### Mean nearest-neighbour distance and density across crystals that contain indium

We look at 12 crystals that contain indium. Their mean nearest-neighbour distance and density were calculated with MACE-MPA-0. The code was MACE 0.3.16. Note on the mass column: it is taken from the formula, not from the calculations.

| crystal | mean nearest-neighbour distance (Å) | mean atomic mass (u) | density (g/cm³) |
|---|---|---|---|
| YIn2Cu3O6 (C2/m) | 1.9512 | 50.43 | 5.6 |
| ScAlIn2O6 (P-6m2) | 2.0199 | 39.76 | 5.4 |
| InB5As6 (Cm) | 2.1260 | 51.53 | 5.4 |
| Sc3InN4 (C2/c) | 2.2318 | 38.21 | 5.4 |
| InBiO2 (P4mm) | 2.2972 | 88.95 | 7.6 |
| Al3Ga4InP8 (Pm) | 2.3908 | 45.15 | 3.5 |
| InCuSe2 (R3m) | 2.4998 | 84.08 | 5.5 |
| Al2In2SbAs2P (Pm) | 2.4999 | 73.27 | 4.5 |
| ScGa2InSe6 (Imm2) | 2.5564 | 77.30 | 4.9 |
| In5Bi2P3 (I-4m2) | 2.6821 | 108.50 | 5.7 |
| LuInAu2 (Heusler) | 2.9949 | 170.93 | 13.7 |
| Sr2Mg3InAg2 (I4mm) | 3.0969 | 72.34 | 4.5 |

Mean atomic mass and mean nearest-neighbour distance tend to go together. Where the mean atomic mass is higher, the mean nearest-neighbour distance is usually larger too. Compare InBiO2 with Sr2Mg3InAg2. InBiO2 has the higher mean atomic mass: 88.95 u against 72.34 u. Its mean nearest-neighbour distance is smaller, though: 2.2972 Å against 3.0969 Å. The mean atomic mass of Al2In2SbAs2P is 73.27 u. For Sr2Mg3InAg2, it is 72.34 u, nearly the same. But the mean nearest-neighbour distance values are 2.4999 Å and 3.0969 Å.